Here we look at 8 crystals of space group F-43m. For each one, the maximum atomic spin moment and density of states near the Fermi level were computed with r2SCAN+SOC, using VASP, and the results are collected in the table. Before these calculations, the crystal structures had been relaxed with a different method, r2SCAN.

```
crystal   max. spin moment of an atom (μB)  DOS within 0.2 eV of the Fermi level (states/eV per atom)
LiYbRhSb                               0.0                                                       0.59
Fe2CoGe                                2.8                                                       0.66
Fe2PtSi                                3.0                                                       0.37
Fe2PtSn                                3.1                                                       0.42
MnCoIrGe                               3.5                                                       0.25
MnCoRhGe                               3.6                                                       0.27
MnCoPtGe                               3.9                                                       0.20
MnCoAuGe                               4.0                                                       0.38
```

Start by finding the ends of the range. Fe2CoGe has the highest density of states near the Fermi level in the table, 0.66 states/eV per atom, and MnCoPtGe has the lowest density of states near the Fermi level, 0.20 states/eV per atom. In this table, density of states near the Fermi level and maximum atomic spin moment tend to pull against each other, with a higher density of states near the Fermi level in most cases pairing with a smaller maximum atomic spin moment. Not every pair follows this rule. MnCoAuGe has a higher density of states near the Fermi level than MnCoIrGe (0.38 states/eV per atom against 0.25 states/eV per atom), yet its maximum atomic spin moment is larger: 4.0 μB against 3.5 μB.